Calculated with PBEsol in GPAW 26.7.0, the band gap, ionisation energy and electron affinity of 9 films that contain sulfur are collected in the table below. All geometries come from an earlier relaxation with PBE.

| crystal | crystal structure | film | band gap (eV) | ionisation energy (eV) | electron affinity (eV) |
|---|---|---|---|---|---|
| BaAg2S2(10-11) | P-3m1 | 13.5 Å | 0.849 | 4.819 | 4.0 |
| Pb3SeS2(110) | I4/mmm | 12.2 Å | 1.108 | 4.485 | 3.4 |
| NaS(11-20) | P6_3/mmc | 11.3 Å | 1.128 | 4.164 | 3.0 |
| Zn3Te2S(010) | Cm | 6.3 Å | 1.565 | 5.309 | 3.7 |
| Ge3SO5(001) | – | 11 Å, S at the surface | 1.590 | 6.648 | 5.1 |
| AlAgSeS(010) | Cc | 12.5 Å | 1.621 | 5.808 | 4.2 |
| Zn4TeSe2S(11-20) | P3m1 | 8.2 Å | 1.883 | 5.634 | 3.8 |
| Zn2Cd3S5(010) | Cm | 4.0 Å | 2.444 | 6.098 | 3.7 |
| Zn3Be3Se2S4(010) | Cm | 5.6 Å | 2.615 | 6.273 | 3.7 |

At the top of the band gap range sits Zn3Be3Se2S4(010) with 2.615 eV. At the bottom is BaAg2S2(10-11) with 0.849 eV. Crystals with a larger band gap mostly have a higher ionisation energy as well, though not in every case. Against the tendency, NaS(11-20) shows a larger band gap than BaAg2S2(10-11) (1.128 eV vs. 0.849 eV), while its ionisation energy is lower (4.164 eV vs. 4.819 eV). Likewise, Zn4TeSe2S(11-20) shows a larger band gap than Ge3SO5(001) (1.883 eV vs. 1.590 eV), while its ionisation energy is lower (5.634 eV vs. 6.648 eV). Close in band gap (1.565 eV vs. 1.590 eV), Zn3Te2S(010) and Ge3SO5(001) still differ clearly in ionisation energy: 5.309 eV against 6.648 eV.